Computed change in volume per atom and density of states near the Fermi level of some point defects in crystals that contain hafnium

Calculations with PBE in the unnamed plane-wave code give the change in volume per atom and density of states near the Fermi level of the 7 point defects in crystals that contain hafnium collected in the table.

| crystal | crystal structure | defect | change in volume (%) | DOS within 0.4 eV of the Fermi level (states/eV per atom) |
|---|---|---|---|---|
| HfNbAl6 | C2/m | Ge-doped, cell of 24 atoms | −0.3 | 0.241 |
| HfTaC2 | R-3m | F-doped, cell of 28 atoms | 1.4 | 0.273 |
| HfTi2WO8 | Cmm2 | Sc-doped, cell of 24 atoms | 1.6 | 0.330 |
| HfTiN2 | Pmmn | Pb-doped, cell of 32 atoms | 4.5 | 0.357 |
| Hf8C5 | R-3m | W-doped, cell of 26 atoms | −1.6 | 0.360 |
| HfTi3Si3Ge | Pm | Zr-doped, cell of 32 atoms | 1.1 | 0.402 |
| Hf4CN2 | I-4m2 | Zr-doped, cell of 35 atoms | 0.2 | 0.494 |

Knowing the density of states near the Fermi level of a crystal in this table tells us little about its change in volume per atom. If we separate the 3 crystals that contain titanium from the rest, we find a mean change in volume per atom of 2.4 % for them and of −0.1 % for the others. With a density of states near the Fermi level of 0.357 states/eV per atom, Pb-doped HfTiN2 is very close to W-doped Hf8C5, at 0.360 states/eV per atom. The change in volume per atom is another matter: 4.5 % for Pb-doped HfTiN2, −1.6 % for W-doped Hf8C5. The change in volume per atom ranges from −1.6 % for W-doped Hf8C5 to 4.5 % for Pb-doped HfTiN2.